## Gap between filled and empty levels and maximum atomic spin moment of point defects in crystals that contain oxygen

The table lists the gap between filled and empty levels and maximum atomic spin moment of 7 point defects in crystals that contain oxygen, calculated with HSE06 in the unnamed plane-wave code. The geometries are those obtained from an earlier relaxation with r2SCAN+rVV10.

```
crystal  crystal structure                        defect  gap between filled and empty levels (eV)  max. spin moment of an atom (μB)
MgO              rock salt  Mg vacancy, cell of 53 atoms                                      0.00                              0.24
PdN2O6              P2_1/c    Si-doped, cell of 36 atoms                                      1.79                              0.44
SrBi2O4               C2/m    Cd-doped, cell of 28 atoms                                      1.71                              0.66
CuSiO3                Pmma    Bi-doped, cell of 30 atoms                                      1.48                              0.78
MoO3                  Pnma                      12.5% Au                                      1.80                              0.88
HgO                 P3_221    Ni-doped, cell of 24 atoms                                      1.76                              1.70
NiIClO8                 R3     N-doped, cell of 33 atoms                                      2.48                              1.73
```

Crystals with a larger maximum atomic spin moment tend to have a larger gap between filled and empty levels as well. Against this tendency, the gap between filled and empty levels of Bi-doped CuSiO3 (1.48 eV) is smaller than that of Si-doped PdN2O6 (1.79 eV), even though the maximum atomic spin moment of Bi-doped CuSiO3 (0.78 μB) is larger than that of Si-doped PdN2O6 (0.44 μB). The gap between filled and empty levels ranges from 0.00 eV for the Mg vacancy in MgO to 2.48 eV for N-doped NiIClO8.